What follows is a table of 10 crystals of space group Pm-3m that contain fluorine together with their shear modulus and lattice parameter a. The values are not measured but calculated, using PBEsol as implemented in Quantum ESPRESSO.

```
crystal  shear modulus (GPa)  a (Å)
Na4ClF3                 23.2   4.99
Na4H3F                  22.6   4.75
Ba3CdF8                 21.2   5.97
K3NaF4                  20.0   5.18
Na4Cl3F                 16.9   5.45
K4HF3                   16.7   5.34
Na4IF3                  15.5   5.42
CsRb3F4                 13.1   5.71
K4IF3                   10.7   6.06
Rb4IF3                   8.8   6.38
```

A tendency can be seen between the two properties, in that a larger lattice parameter a usually comes with a lower shear modulus. The tendency does not hold everywhere. Compared with K4HF3, Ba3CdF8 has the larger lattice parameter a (5.97 Å against 5.34 Å) but a shear modulus that is higher, 21.2 GPa against 16.7 GPa.